## Table of minimum direct gaps for crystals that contain selenium

For 9 crystals that contain selenium, I computed the minimum direct gaps with GPAW 26.7.0 at the PBE0@PBE level, and the results are collected in the following table. The structures used here had previously been relaxed with PBEsol. The mean atomic mass follows directly from the formula and does not depend on the calculations.

```
crystal,structure,mean atomic mass (u),minimum direct gap (eV)
Ba2TeSeO6,Pm,57.7,5.190
Zn4SeS3,Cm,54.6,3.745
Na2MgSe2,Ibam,45.6,3.721
MgZn5Se6,P3m1,68.8,3.202
MgCd2SeS2,I-4m2,65.4,3.010
Zn3CdSe4,Pm,78.1,2.794
MgCdTeSe,P3m1,85.8,2.345
TaNbSe5,Pmm2,95.5,2.322
Pb4TeSe2S,C2/m,143.3,1.250
```

As a tendency, the mean atomic mass and the minimum direct gap run in opposite directions: the crystals whose mean atomic mass is higher mostly have a minimum direct gap that is smaller. Compared with Na2MgSe2, Ba2TeSeO6 has a higher mean atomic mass, 57.7 u against 45.6 u. Its minimum direct gap, however, is larger: 5.190 eV for Ba2TeSeO6 and 3.721 eV for Na2MgSe2. At 5.190 eV, the minimum direct gap of Ba2TeSeO6 is the largest in the set. The smallest minimum direct gap belongs to Pb4TeSe2S, with 1.250 eV.